The table below lists change in volume per atom and substitution energy for 15 point defects in crystals that contain barium. All values were calculated at the PET-MAD-S 1.6 level with UPET 0.3.1.

```
crystal,crystal structure,defect,change in volume (%),substitution energy (eV)
BaPtSi3,I4mm,"Ca-doped, cell of 25 atoms",-2.0,-0.02
Ba2In2O5,Ima2,"Ga-doped, cell of 36 atoms",-1.9,-0.17
BaSrIn2O5,Cc,"Y-doped, cell of 36 atoms",-1.8,-1.09
BaSi2,P4_332,"Sr-doped, cell of 24 atoms",-1.0,0.09
BaYAgTe3,Cmcm,"As-doped, cell of 36 atoms",-0.6,1.32
BaAu2SnS4,C222_1,"In-doped, cell of 32 atoms",-0.6,-0.36
BaPd2As2,I4/mmm,"K-doped, cell of 25 atoms",-0.6,1.85
BaPd2,cubic Laves,"Cu-doped, cell of 24 atoms",-0.4,0.76
BaHg,CsCl type,"Zn-doped, cell of 32 atoms",-0.3,0.84
BaIrGe,P4/nmm,"Si-doped, cell of 48 atoms",-0.2,-0.50
BaCaNb2O6,P4mm,"Sr-doped, cell of 40 atoms",0.1,-0.61
Ba2SrSi6,P-1,"Rb-doped, cell of 36 atoms",0.4,1.32
Ba3SrSi8,C2/m,"Ge-doped, cell of 36 atoms",0.5,-0.20
Ba3Zn2Au2P4,P-3m1,"Hg-doped, cell of 44 atoms",0.7,0.87
BaZn2P2,I4/mmm,"As-doped, cell of 25 atoms",0.9,0.07
```

In these data the change in volume per atom is not a useful indicator of the substitution energy. In this table the substitution energy is highest for K-doped BaPd2As2 and lowest for Y-doped BaSrIn2O5, with values of 1.85 eV and −1.09 eV. The defects are neutral. Their energies refer to atoms exchanged with the pure elements.